The table below lists volume per atom and maximum zone-centre phonon frequency without LO shift for 7 crystals that contain niobium, calculated with PET-OMat-S in UPET 0.3.1. The mean atomic mass is fixed by the formula and is not an output of the calculations.

| crystal | structure | volume per atom (Å³) | mean atomic mass (u) | max. phonon at Γ, no LO shift (cm⁻¹) |
|---|---|---|---|---|
| KNbO3 | cubic perovskite | 13.3 | 36.00 | 462.0 |
| Ti3NbSi8 | Cm | 14.6 | 38.43 | 442.8 |
| TaNbGeO6 | P4_2nm | 12.8 | 49.16 | 823.6 |
| NbWO5 | Pmmm | 14.3 | 50.96 | 742.1 |
| NbSbC2 | P6_3mc | 19.9 | 59.67 | 684.9 |
| ScNbSn4 | I422 | 24.0 | 102.12 | 266.8 |
| NbInPt | half-Heusler | 20.7 | 134.27 | 179.2 |

Of all entries, TaNbGeO6 shows the highest maximum zone-centre phonon frequency without LO shift (823.6 cm⁻¹) and NbInPt the lowest (179.2 cm⁻¹). Broadly, a larger volume per atom comes with a lower maximum zone-centre phonon frequency without LO shift in this table, although the pattern is not strict.

The tendency does not hold for NbWO5 and KNbO3. Although NbWO5 has the larger volume per atom, 14.3 Å³ compared with 13.3 Å³, its maximum zone-centre phonon frequency without LO shift of 742.1 cm⁻¹ is higher than the 462.0 cm⁻¹ of KNbO3. Among the 3 crystals that contain oxygen, the mean maximum zone-centre phonon frequency without LO shift is 675.9 cm⁻¹, compared with 393.4 cm⁻¹ for the remaining ones.